**Data for crystals that contain nitrogen: elastic constant C44 and bulk modulus**

The table below lists the elastic constant C44 and bulk modulus of 9 crystals that contain nitrogen, as calculated with SevenNet-l3i5 in SevenNet 0.13.0.

```
crystal    structure  C44 (GPa)  bulk modulus (GPa)
Ti3AlN4        Pm-3m     137.04                 285
Ho3ScN4        Pm-3m     118.82                 170
HfVN2          P-6m2     102.16                 277
TiAl3N4        P-43m     100.85                 153
Y2ScBN4       I4/mmm      83.87                 141
Hf3NbN4        Pm-3m      72.68                 271
Al2GaInN4       P3m1      69.44                 164
GaIn5N6           R3      49.48                 132
CaCN2           R-3m      12.45                  72
```

A higher bulk modulus tends to go with a higher elastic constant C44 in this table. This does not hold for Hf3NbN4 and TiAl3N4. The bulk modulus of Hf3NbN4 is higher (271 GPa against 153 GPa), but its elastic constant C44 is lower (72.68 GPa against 100.85 GPa). The tendency is also not followed by Al2GaInN4 and Y2ScBN4. For Al2GaInN4, the bulk modulus (164 GPa) is higher than for Y2ScBN4 (141 GPa), but the elastic constant C44 (69.44 GPa) is lower than for Y2ScBN4 (83.87 GPa). In this set, the bulk modulus is highest for Ti3AlN4 and lowest for CaCN2, with values of 285 GPa and 72 GPa.